The following table gives calculated values of shear modulus and minimum optical phonon frequency for 10 crystals that contain selenium. All calculations used PET-OMAD-S and were run in UPET.

| crystal | structure | shear modulus (GPa) | min. optical phonon at Γ (cm⁻¹) |
|---|---|---|---|
| Mg3Zn3Se5S | P3m1 | 17.9 | 26.1 |
| Zn3Cd3Se5S | P3m1 | 19.8 | 23.8 |
| In2Cu2Se3S | C2 | 20.7 | 55.9 |
| CdSnSe2 | R-3m | 22.8 | 72.0 |
| PtSn3SeS7 | R3m | 23.2 | 55.3 |
| Zn5Te3Se2 | Cm | 24.7 | 48.0 |
| PdBiSe | P2_13 | 30.4 | 47.1 |
| Mg3Pb3SeS5 | P3m1 | 35.0 | 33.4 |
| Be5SeS4 | I-4m2 | 59.8 | 112.2 |
| WSeO6 | P4/mmm | 119.9 | -234.6 |

The highest shear modulus in the table belongs to WSeO6, with 119.9 GPa. The lowest belongs to Mg3Zn3Se5S, with 17.9 GPa. No clear trend connects the minimum optical phonon frequency with the shear modulus for these crystals.

The table of phonon frequencies should be read with one convention in mind: a negative value marks an imaginary frequency. Where such a value occurs, the structure is not stable in this form.